# Point defects in crystals that contain tin: calculated distance to the site's neighbours, change in volume per atom and density of states near the Fermi level

The following table contains calculated distance to the site's neighbours, change in volume per atom and density of states near the Fermi level for 13 point defects in crystals that contain tin. All calculations used r2SCAN and were run in GPAW 26.7.0.

```
crystal     crystal structure                      defect  mean distance to neighbours (Å)  change in volume (%)  DOS within 0.4 eV of the Fermi level (states/eV per atom)
ScSn3                P6_3/mmc                      25% Lu                            3.284                 0.729                                                      0.519
Sn4Te2SeS5                 Cm                       25% I                            3.196                 0.544                                                      0.150
Zr3Sn                   Pm-3n                      25% Ge                            3.046                -2.019                                                      1.137
Ti2HgSn                  Pmmm                      25% Bi                            3.028                 1.625                                                      0.725
GeSnPb2                   R3m                      25% Sb                            2.979                 3.540                                                      0.223
MgCu4Sn                 F-43m  In-doped, cell of 24 atoms                            2.971                 1.078                                                      0.162
Ba2TaSnO6              P4/mmm                       25% K                            2.931                -4.429                                                      0.081
Cu5AgSn2                 Pmm2                      25% Sb                            2.864                 0.915                                                      0.234
PtSn                NiAs type                      25% Ag                            2.863                 3.207                                                      0.401
Cu3Sn                P6_3/mmc                      25% Pb                            2.791                 2.023                                                      0.276
Si4GeSn3                P-43m                    16.7% Sb                            2.634                 0.552                                                      0.243
AgSnSe2                  R-3m                    14.3% Ti                            2.624                -0.797                                                      0.276
GeSn                    P-3m1                       25% P                            2.541                -1.090                                                      0.188
```

For the crystals considered here, knowing the change in volume per atom gives little indication of the density of states near the Fermi level. Across the table, the change in volume per atom is largest for GeSnPb2 with 25% Sb (3.540 %) and smallest for Ba2TaSnO6 with 25% K (-4.429 %).